### Data brief: bulk modulus, maximum atomic spin moment and elastic constant C33 of crystals that contain oxygen

For each of 7 crystals that contain oxygen, the table gives the bulk modulus, maximum atomic spin moment and elastic constant C33 as calculated with r2SCAN+rVV10 in the unnamed code.

```
crystal           bulk modulus (GPa)  max. spin moment of an atom (μB)  C33 (GPa)
FeH2O2 (P-3m1)                    62                             3.488       80.5
La2MnCdO6 (R-3)                  159                             2.635      242.5
MnNiO3 (R-3)                     221                             2.410      324.7
Be3CoO4 (I-42m)                  204                             2.348      270.3
NiH2O2 (P-3m1)                    74                             1.677       81.0
Sr2CuTeO6 (I4/m)                 139                             0.696      164.7
MgCoO3 (R-3)                     195                             0.678      292.2
```

MnNiO3 has the highest elastic constant C33 (324.7 GPa), while FeH2O2 has the lowest elastic constant C33 (80.5 GPa). The elastic constant C33 and the bulk modulus broadly move together: crystals with a higher elastic constant C33 generally have a higher bulk modulus. Compare MgCoO3 with Be3CoO4: the elastic constant C33 is 292.2 GPa against 270.3 GPa, so higher for MgCoO3, while the bulk modulus of MgCoO3 is lower, 195 GPa against 204 GPa.